## Calculated volume per atom and formation energy of crystals that contain tin

The table lists the volume per atom and formation energy of 12 crystals that contain tin, calculated with r2SCAN+rVV10 in VASP.

```
crystal     structure  volume per atom (Å³)  formation energy (eV/atom)
Sn2Sb2Te5         R3m                  33.1                      −0.183
SnPb2Se2S        Immm                  27.3                      −0.617
ZnSnS2          P-6m2                  27.1                      −0.562
GeSnSe2        P2_1/c                  25.5                      −0.340
PtSnSe4          C2/m                  24.3                      −0.459
MoSnSe4          P3m1                  23.6                      −0.363
PtSnSe2S2        C2/m                  23.4                      −0.475
HfSnSe         P4/nmm                  21.5                      −0.813
TiSnS4           P2/m                  21.4                      −1.011
Sn5PbO8           P-1                  16.7                      −1.485
MgCd2Sn3O6       P4mm                  16.6                      −1.367
GeSnO2           I4mm                  15.4                      −1.302
```

Crystals with a higher formation energy mostly have a larger volume per atom as well. MoSnSe4 and SnPb2Se2S run against this tendency. The formation energy is −0.363 eV/atom for MoSnSe4 and −0.617 eV/atom for SnPb2Se2S, but the volume per atom of MoSnSe4, 23.6 Å³, is smaller than that of SnPb2Se2S, 27.3 Å³. The mean volume per atom is 16.2 Å³ for the 3 crystals that contain oxygen and 25.2 Å³ for all others. Sn2Sb2Te5 shows the largest volume per atom in the table, 33.1 Å³, while GeSnO2 shows the smallest, 15.4 Å³.